## Calculated mean nearest-neighbour distances of crystals that contain silicon

Calculations with GFN1-xTB in tblite gave mean nearest-neighbour distances for 16 crystals that contain silicon. The results are listed below. The column for mean atomic mass is not a result of the calculations. It is taken from the formula.

\begin{tabular}{lrrr}
\hline
crystal & structure & mean nearest-neighbour distance (Å) & mean atomic mass (u) \\
\hline
Si2GeN4 & P2\_1/m & 1.7739 & 26.4 \\
Si5Ge2C & R3m & 2.2624 & 37.2 \\
Si5SnC4 & R3m & 1.9237 & 30.7 \\
Si2Ge3Sn & C222\_1 & 2.4758 & 65.5 \\
Si5Ge3Sn2 & R3m & 2.4745 & 59.6 \\
SiC & Pm & 1.8380 & 20.0 \\
Si2PbN4 & I-42d & 1.8125 & 45.6 \\
HfSi2N4 & Pm & 1.7993 & 41.5 \\
SiGe5Sn2 & Ama2 & 2.4946 & 78.6 \\
Si21Ge2Sn & Cmm2 & 2.4141 & 35.6 \\
Si3Ge & P3m1 & 2.4345 & 39.2 \\
Co2Si & P6\_3/mmc & 2.3272 & 48.7 \\
SiGe3Sn4 & Pm & 2.5048 & 90.1 \\
Si7Ge3Sn4 & R3m & 2.5084 & 63.5 \\
Si6SnC9 & P3m1 & 1.8418 & 24.7 \\
Si2GeSn & Fmm2 & 2.4584 & 61.9 \\
\hline
\end{tabular}

The mean nearest-neighbour distance is largest for Si7Ge3Sn4 (2.5084 Å) and smallest for Si2GeN4 (1.7739 Å). Where the mean atomic mass is higher, the mean nearest-neighbour distance is mostly larger too. Compare Si2PbN4 and Si21Ge2Sn. For Si2PbN4, the mean atomic mass is 45.6 u, for Si21Ge2Sn it is 35.6 u. So the mean atomic mass of Si2PbN4 is higher. But the mean nearest-neighbour distance of Si2PbN4, 1.8125 Å, is smaller than that of Si21Ge2Sn, 2.4141 Å. HfSi2N4 and Si5SnC4 likewise do not follow the tendency. For HfSi2N4, the mean atomic mass is 41.5 u. For Si5SnC4, it is 30.7 u. The mean nearest-neighbour distance is 1.7993 Å for HfSi2N4 and 1.9237 Å for Si5SnC4. So HfSi2N4 has the higher mean atomic mass, but its mean nearest-neighbour distance is smaller.